For 11 crystals that contain indium, the effective electron mass and minimum direct gap were calculated with r2SCAN+rVV10 using VASP 6.6.1, and the results are collected in the table below. The crystal structures were relaxed beforehand with PBEsol. Unlike the other columns, the mean atomic mass requires no calculation, as it is fixed by the formula.

| crystal | structure | electron mass (mₑ) | mean atomic mass (u) | minimum direct gap (eV) |
|---|---|---|---|---|
| In4AsP3 | P3m1 | 0.064 | 78 | 0.784 |
| GaInB2N4 | P3m1 | 0.339 | 33 | 0.834 |
| AlIn4P5 | R3m | 0.107 | 64 | 1.428 |
| InBN2 | Pmn2_1 | 0.327 | 38 | 1.445 |
| Ga3InP4 | R3m | 0.168 | 56 | 1.453 |
| KInTe2 | I4/mcm | 0.273 | 102 | 1.505 |
| Sc2GaInS6 | Cm | 0.828 | 47 | 2.086 |
| GaIn3O6 | R3 | 0.196 | 51 | 2.132 |
| ScInN2 | P3m1 | 0.596 | 47 | 2.155 |
| ScIn3O6 | R3 | 0.288 | 49 | 2.903 |
| RbInH4 | I-4m2 | 0.405 | 34 | 3.846 |

There is a broad tendency for a larger effective electron mass to go with a lower mean atomic mass. For Sc2GaInS6 and GaInB2N4 the pattern is reversed: Sc2GaInS6 has the larger effective electron mass (0.828 mₑ vs 0.339 mₑ) but the higher mean atomic mass (47 u vs 33 u). KInTe2 and AlIn4P5 provide a further counter-example. The effective electron mass is larger for KInTe2 than for AlIn4P5, at 0.273 mₑ and 0.107 mₑ respectively, whereas the mean atomic mass of KInTe2 (102 u) is higher than that of AlIn4P5 (64 u). The 3 crystals that contain scandium have a mean effective electron mass of 0.571 mₑ, compared with 0.235 mₑ for the rest. The largest effective electron mass in the table belongs to Sc2GaInS6, at 0.828 mₑ, and the smallest to In4AsP3, at 0.064 mₑ.